A table of band gap, surface energy and electron affinity for films with (101) faces

This table lists the band gap, surface energy and electron affinity of 11 films with (101) faces. All values were calculated with PBEsol in GPAW 26.7.0.

```
crystal        crystal structure    film  band gap (eV)  surface energy (J/m²)  electron affinity (eV)
ZrO2(101)               P4_2/nmc   5.9 Å          3.599                   1.14                     3.1
YVO4(101)                 I4_1/a  13.7 Å          2.920                   1.01                     3.1
PtS(101)                P4_2/mmc   9.0 Å          0.309                   0.95                     5.1
BaZn2P2(101)              I4/mmm   3.8 Å          0.684                   0.71                     3.4
BaZn2As2(101)             I4/mmm   7.8 Å          0.575                   0.63                     3.9
TiO2(101)               I4_1/amd  14.0 Å          2.366                   0.60                     5.1
InTlSe2(101)              I4/mcm   7.8 Å          1.290                   0.47                     3.7
InTlTe2(101)              I4/mcm   8.1 Å          0.804                   0.41                     4.0
TeO2(101)               P4_12_12   4.1 Å          2.147                   0.27                     3.7
BaSrCl4(101)              P4/mmm  12.3 Å          5.146                   0.19                     2.0
SnF2(101)               P4_12_12   8.6 Å          3.403                   0.13                     2.5
```

A rough rule holds in this set. A larger electron affinity tends to come with a smaller band gap. Treat it as a tendency only. Not every pair follows the trend. For TiO2(101) the electron affinity is 5.1 eV and the band gap is 2.366 eV. For BaZn2P2(101) they are 3.4 eV and 0.684 eV. So TiO2(101) has the larger electron affinity, but its band gap is larger.